**Degree of spin polarisation near the Fermi level and net spin moment per atom across crystals of three elements, computed values**

The values in the table are computed ones: the degree of spin polarisation near the Fermi level and net spin moment per atom of 10 crystals of three elements, from WC runs in FLEUR MaX-R8.1. We did not relax the structures with the same method. They had been relaxed with PBE before these calculations. The mean atomic mass is not a calculated property here. It is taken straight from the composition given by the formula.

```json
[
  {"crystal": "V6CoCu", "structure": "P-6m2", "degree of spin polarisation (%)": 3, "net moment per atom (μB)": 0.1, "mean atomic mass (u)": 53.52},
  {"crystal": "Zn2RhRu", "structure": "Heusler", "degree of spin polarisation (%)": 41, "net moment per atom (μB)": 0.2, "mean atomic mass (u)": 83.69},
  {"crystal": "CoW2Si", "structure": "F-43m", "degree of spin polarisation (%)": 54, "net moment per atom (μB)": 0.2, "mean atomic mass (u)": 113.67},
  {"crystal": "V3C2F", "structure": "P-4m2", "degree of spin polarisation (%)": 17, "net moment per atom (μB)": 0.3, "mean atomic mass (u)": 32.64},
  {"crystal": "BaRuO3", "structure": "cubic perovskite", "degree of spin polarisation (%)": 3, "net moment per atom (μB)": 0.3, "mean atomic mass (u)": 57.28},
  {"crystal": "NbCrO4", "structure": "Cmmm", "degree of spin polarisation (%)": 91, "net moment per atom (μB)": 0.5, "mean atomic mass (u)": 34.82},
  {"crystal": "MnNiP", "structure": "P-62m", "degree of spin polarisation (%)": 59, "net moment per atom (μB)": 0.8, "mean atomic mass (u)": 48.20},
  {"crystal": "Co3Ni4Cu", "structure": "P2/m", "degree of spin polarisation (%)": 73, "net moment per atom (μB)": 0.9, "mean atomic mass (u)": 59.39},
  {"crystal": "Sr2SmIn", "structure": "Heusler", "degree of spin polarisation (%)": 83, "net moment per atom (μB)": 1.7, "mean atomic mass (u)": 110.11},
  {"crystal": "Mn3Co2Ni", "structure": "P4/mmm", "degree of spin polarisation (%)": 58, "net moment per atom (μB)": 2.1, "mean atomic mass (u)": 56.90}
]
```

A higher degree of spin polarisation near the Fermi level is usually found in the crystals with a larger net spin moment per atom, although not in every case. Compare Mn3Co2Ni with NbCrO4. Although Mn3Co2Ni has a larger net spin moment per atom (2.1 μB versus 0.5 μB), its degree of spin polarisation near the Fermi level is lower (58 % versus 91 %).